We calculate the mean nearest-neighbour distance and density of states near the Fermi level of 8 crystals that contain aluminium with PBE, using CP2K 2026.2, and collect the values in the table below.

\begin{tabular}{lrr}
\hline
crystal & mean nearest-neighbour distance (Å) & DOS within 0.2 eV of the Fermi level (states/eV per atom) \\
\hline
Al2CuPt (P4mm) & 2.583 & 0.25 \\
Al3Sb2P (I4/mmm) & 2.607 & 0.45 \\
Al3Au (P6\_3/mmc) & 2.618 & 0.44 \\
ScAl2As3 (P-6m2) & 2.657 & 0.23 \\
NbAl2 (P6/mmm) & 2.671 & 0.59 \\
AlWMo (Imm2) & 2.672 & 0.63 \\
TiAlRuW (F-43m) & 2.706 & 1.31 \\
ZrTaAl2 (P4/mmm) & 2.897 & 0.58 \\
\hline
\end{tabular}

On the whole, the density of states near the Fermi level rises with the mean nearest-neighbour distance, with some exceptions. The tendency does not hold for ScAl2As3 and Al3Sb2P. With 2.657 Å against 2.607 Å, ScAl2As3 has the larger mean nearest-neighbour distance, yet its density of states near the Fermi level is lower: 0.23 states/eV per atom against 0.45 states/eV per atom. TiAlRuW has the highest density of states near the Fermi level in the table, 1.31 states/eV per atom, and ScAl2As3 has the lowest, 0.23 states/eV per atom.